The following table contains the mean nearest-neighbour distance and lattice parameter c of 7 crystals of space group Pnma that contain germanium. These values were obtained by calculation with LDA, run in VASP. No calculation was needed for the mean atomic mass, which was derived from the formula of each crystal.

```
crystal,mean nearest-neighbour distance (Å),c (Å),mean atomic mass (u)
GeTe,2.9069,7.065,100
Cu2Ge,2.5228,8.022,67
PtGe,2.4790,6.066,134
PdGe,2.4710,6.163,90
TiNiGe,2.4028,7.010,60
NiGe,2.3024,5.700,66
CaGeO3,1.9696,5.213,32
```

The largest lattice parameter c in the table was that of Cu2Ge (8.022 Å), and the smallest was that of CaGeO3 (5.213 Å). Crystals with a larger mean nearest-neighbour distance tended to have a larger lattice parameter c as well. This tendency did not hold for PtGe and TiNiGe. Although PtGe had the larger mean nearest-neighbour distance (2.4790 Å against 2.4028 Å), its lattice parameter c of 6.066 Å was smaller than the 7.010 Å of TiNiGe. Along the series NiGe 5.700 Å, PdGe 6.163 Å, PtGe 6.066 Å, steps down the group did not all move the lattice parameter c in the same direction.